### A table of mean nearest-neighbour distance, longitudinal speed of sound, shear modulus and Debye temperature for crystals of space group Cm

Below are the mean nearest-neighbour distance, longitudinal speed of sound, shear modulus and Debye temperature of 8 crystals of space group Cm. None of these numbers comes from experiment. They were all calculated in the unnamed code at the PBEsol level.

| crystal | mean nearest-neighbour distance (Å) | longitudinal speed of sound (km/s) | shear modulus (GPa) | elastic Debye temperature (K) |
|---|---|---|---|---|
| Sc3AlBN5 | 1.87 | 8.94 | 94.9 | 751.29 |
| TaW2CN2 | 2.18 | 6.80 | 253.1 | 606.76 |
| Zr3HfSi8 | 2.56 | 6.87 | 102.4 | 546.62 |
| ZrHf3Si8 | 2.55 | 6.09 | 101.5 | 484.34 |
| Al3In5As4P4 | 2.47 | 4.96 | 33.5 | 309.81 |
| MgZn3Se4 | 2.45 | 4.34 | 23.1 | 256.67 |
| Al2Ga3InSb6 | 2.66 | 4.11 | 27.7 | 247.67 |
| In4I2BrCl | 3.06 | 2.47 | 9.0 | 136.06 |

Which crystal has the largest mean nearest-neighbour distance? It is In4I2BrCl, at 3.06 Å. The smallest belongs to Sc3AlBN5, at 1.87 Å. The Debye temperature and the mean nearest-neighbour distance tend to move in opposite directions in this table. A crystal with a higher Debye temperature will most often have a smaller mean nearest-neighbour distance. A few may break the pattern. The trend does not hold for every pair. Compare Zr3HfSi8 with MgZn3Se4. The Debye temperature of Zr3HfSi8 is 546.62 K, that of MgZn3Se4 is 256.67 K. But the mean nearest-neighbour distance of Zr3HfSi8 is larger, at 2.56 Å against 2.45 Å.